# Survey of density of states near the Fermi level and net spin moment per atom across crystals that contain cobalt

The table below gives the density of states near the Fermi level and net spin moment per atom of 13 crystals that contain cobalt, calculated with r2SCAN in VASP 6.6.1. Note on method: the structures were relaxed with PBE ahead of, and independently of, the calculations reported here. Mean atomic masses are included for reference. They are fixed by the composition and do not come from the calculations.

\begin{tabular}{lrrrr}
\hline
crystal & structure & mean atomic mass (u) & DOS within 0.2 eV of the Fermi level (states/eV per atom) & net moment per atom (μB) \\
\hline
Sc2CoRuO6 & C2/m & 34.6 & 0.4 & 0.5 \\
AlCoCu & half-Heusler & 49.8 & 1.2 & 0.5 \\
Fe3Co & P4/mmm & 56.6 & 0.4 & 2.4 \\
FeCo3 & Cu3Au type & 58.2 & 0.6 & 2.0 \\
MnAlCoSn & F-43m & 64.9 & 0.3 & 1.2 \\
Co5Ru & P2/m & 66.0 & 0.7 & 1.7 \\
TiCoCuPd & P4mm & 69.2 & 0.3 & 0.2 \\
Fe2CoNi3Pd2 & Pmm2 & 69.9 & 0.5 & 1.4 \\
MnFeCoPt & P4mm & 91.2 & 0.4 & 2.3 \\
Zr2Co3Os & R-3m & 91.6 & 0.8 & 0.6 \\
Nb3CoAgMo3 & R3 & 91.7 & 1.0 & 0.3 \\
MnFe3CoPt3 & P-4m2 & 108.3 & 0.6 & 2.0 \\
Fe4CoPt3 & I4/mmm & 108.4 & 0.8 & 1.9 \\
\hline
\end{tabular}

No clear relationship between the net spin moment per atom and the density of states near the Fermi level emerges from this table.